## Bulk modulus, volume per atom, elastic constant C13 and formation energy across a set of crystals that contain nitrogen

For 11 crystals that contain nitrogen, we calculated the bulk modulus, volume per atom, elastic constant C13 and formation energy with MACE-MPA-0 in MACE, and the results are listed in the table.

| crystal | structure | bulk modulus (GPa) | volume per atom (Å³) | C13 (GPa) | formation energy (eV/atom) |
|---|---|---|---|---|---|
| RbTaCuN2 | P-4m2 | 51.6 | 18.01 | 18.5 | −0.3213 |
| AlGa4P2N3 | R3m | 102.0 | 14.69 | 72.8 | −0.4377 |
| Ta3CrMo2N6 | P3m1 | 366.9 | 10.26 | 244.6 | −0.6796 |
| Zr2TiN | P6_3/mmc | 107.5 | 17.02 | 53.6 | −0.8148 |
| ZrV4N5 | R-3m | 243.5 | 9.30 | 199.0 | −1.1351 |
| Y2PN | P4/mmm | 109.4 | 19.03 | 50.8 | −1.3326 |
| HfTiCN | P4mm | 268.0 | 11.14 | 130.1 | −1.3705 |
| Zr5C2N3 | I4/mmm | 256.4 | 12.62 | 132.6 | −1.4262 |
| ZrHfAlN3 | P3m1 | 223.5 | 10.99 | 128.4 | −1.4704 |
| Zr2HfTaN4 | P4mm | 279.9 | 11.78 | 174.8 | −1.5550 |
| Zr4HfCN4 | R-3m | 262.0 | 12.28 | 175.3 | −1.6143 |

- If we sort the table by elastic constant C13, Ta3CrMo2N6 comes out on top with 244.6 GPa and RbTaCuN2 at the bottom with 18.5 GPa.
- A higher bulk modulus usually goes with a higher elastic constant C13 in this table. This is a tendency, and it has exceptions.
- The tendency does not hold everywhere. Take HfTiCN and ZrV4N5: HfTiCN has the higher bulk modulus, 268.0 GPa against 243.5 GPa, but its elastic constant C13 of 130.1 GPa is lower than the 199.0 GPa of ZrV4N5.